**Point defects in crystals that contain titanium: calculated substitution energy and distance to the site's neighbours**

We calculated the substitution energy and distance to the site's neighbours of 14 point defects in crystals that contain titanium at the HSE06 level with the unnamed plane-wave code. The values are listed in the table below.

```
crystal,crystal structure,defect,substitution energy (eV),mean distance to neighbours (Å)
Ti,hcp,"Pd-doped, cell of 36 atoms",-0.74,2.89
Ti2In5,P4/mbm,"Zr-doped, cell of 28 atoms",-0.43,3.05
TiAl,P4/mmm,"Zr-doped, cell of 32 atoms",0.09,2.89
Ti3Au,Pm-3n,"Hf-doped, cell of 32 atoms",0.26,2.99
Ti2Rh,I4/mmm,"Ta-doped, cell of 27 atoms",0.37,2.90
TiPt3,Cu3Au type,"Mn-doped, cell of 32 atoms",0.63,2.78
Ti2Sn,P6_3/mmc,"Bi-doped, cell of 36 atoms",0.98,2.95
Ti10Si3Ge3,P-62m,"Al-doped, cell of 32 atoms",1.39,2.76
Ti5Si3,P6_3/mcm,"Al-doped, cell of 48 atoms",1.47,2.73
TiRu,CsCl type,"Co-doped, cell of 32 atoms",1.99,2.64
Ti4O5,I4/m,"W-doped, cell of 36 atoms",4.36,2.12
PbTiO3,P4mm,"Pt-doped, cell of 30 atoms",9.11,1.99
TiO2,I4_1/amd,"Na-doped, cell of 54 atoms",9.91,2.29
SrTiO3,I4/mcm,"Ag-doped, cell of 40 atoms",12.94,2.02
```

The distance to the site's neighbours ranges from 1.99 Å for Pt-doped PbTiO3 to 3.05 Å for Zr-doped Ti2In5. Crystals with a larger distance to the site's neighbours generally have a lower substitution energy, although the trend is not without exceptions. Hf-doped Ti3Au and Pd-doped Ti depart from this trend: Hf-doped Ti3Au has the larger distance to the site's neighbours (2.99 Å against 2.89 Å), yet its substitution energy is higher (0.26 eV against -0.74 eV). The same departure from the trend is seen for Bi-doped Ti2Sn and Zr-doped TiAl: the distance to the site's neighbours is larger for Bi-doped Ti2Sn (2.95 Å) than for Zr-doped TiAl (2.89 Å), but the substitution energy of Bi-doped Ti2Sn (0.98 eV) is higher than that of Zr-doped TiAl (0.09 eV). A mean distance to the site's neighbours of 2.10 Å is found for the 4 crystals that contain oxygen, and a mean of 2.86 Å for all others.

Defect energies are reported for neutral defects, with atoms exchanged with the pure elements.